Below are the shear modulus, minimum optical phonon frequency and band gap of 11 crystals that contain magnesium. None of these numbers comes from experiment. They were all calculated in the unnamed plane-wave code at the PBEsol level.

```
crystal     structure  shear modulus (GPa)  min. optical phonon at Γ (cm⁻¹)  band gap (eV)
MgZnCuO3         P3m1                 34.2                            72.94            0.0
MgCu3Se2S2       P3m1                 14.9                            37.18            0.0
Mg2TaPt3       P4/mmm                 84.1                            62.22            0.0
Mg2ZnCdO4      P4/mmm                 79.5                           110.02            0.2
Ba2MgAs2       Cmc2_1                 22.4                            58.47            0.8
Mg4TeSe2S          Pm                 14.0                            45.74            1.9
MgAs2O6          C2/m                 36.1                            88.63            2.5
MgTiGeO5         Amm2                 75.0                           114.42            2.7
Mg3Zn2O5         C2/m                 96.5                           125.34            2.7
Mg4SiSnO8       F-43m                 80.1                           161.34            3.1
MgSiN2          I-42d                 96.0                           289.91            3.4
```

Start with the extremes. MgSiN2 has the highest minimum optical phonon frequency in the table, at 289.91 cm⁻¹. MgCu3Se2S2 has the lowest, at 37.18 cm⁻¹. The minimum optical phonon frequency and the shear modulus tend to rise together in this table. A crystal with a higher minimum optical phonon frequency will most often have a higher shear modulus. A few may break the pattern. Not every pair follows the trend. For MgTiGeO5 the minimum optical phonon frequency is 114.42 cm⁻¹ and the shear modulus is 75.0 GPa. For Mg2TaPt3 they are 62.22 cm⁻¹ and 84.1 GPa. So MgTiGeO5 has the higher minimum optical phonon frequency, but its shear modulus is lower.

Expect the measured band gap to be larger than the one from PBEsol. That is the usual case.